## Table of band gaps for crystals of space group R3c

This entry collects band gaps for 18 crystals of space group R3c. The values come from PBE0@PBE calculations carried out in GPAW. Structural relaxation was carried out separately, with PBE, before these values were calculated. Mean atomic masses are taken from the chemical formula rather than from the calculations.

| crystal | band gap (eV) | mean atomic mass (u) |
|---|---|---|
| ZnSnS3 | 1.661 | 56 |
| KTaS3 | 2.123 | 63 |
| TaAgS3 | 2.304 | 77 |
| LiTaS3 | 2.358 | 57 |
| MgPbO3 | 2.416 | 56 |
| NaTaS3 | 2.504 | 60 |
| AlInS3 | 3.011 | 48 |
| GaInO3 | 3.724 | 47 |
| AlInO3 | 4.534 | 38 |
| GaBiO3 | 4.943 | 65 |
| TaHO3 | 4.949 | 46 |
| NaTaO3 | 5.295 | 50 |
| YGaO3 | 5.728 | 41 |
| HfZnO3 | 5.902 | 58 |
| AlGaO3 | 6.048 | 29 |
| LiNbO3 | 6.150 | 30 |
| LiTaO3 | 6.270 | 47 |
| MgSiO3 | 7.738 | 20 |

Of the crystals listed, MgSiO3 has the largest band gap (7.738 eV) and ZnSnS3 the smallest (1.661 eV). Where the band gap is larger, the mean atomic mass is usually lower, although the relation is not strict.

The tendency does not hold for HfZnO3 and GaInO3. Although HfZnO3 has a larger band gap (5.902 eV, against 3.724 eV for GaInO3), its mean atomic mass of 58 u is higher than the 47 u of GaInO3. For LiTaS3 2.358 eV, NaTaS3 2.504 eV, KTaS3 2.123 eV, which differ only in one element taken from successive rows of the same group, the band gap does not vary monotonically. Among the 6 crystals that contain sulfur, the band gap averages 2.327 eV. Among the remaining crystals it averages 5.308 eV.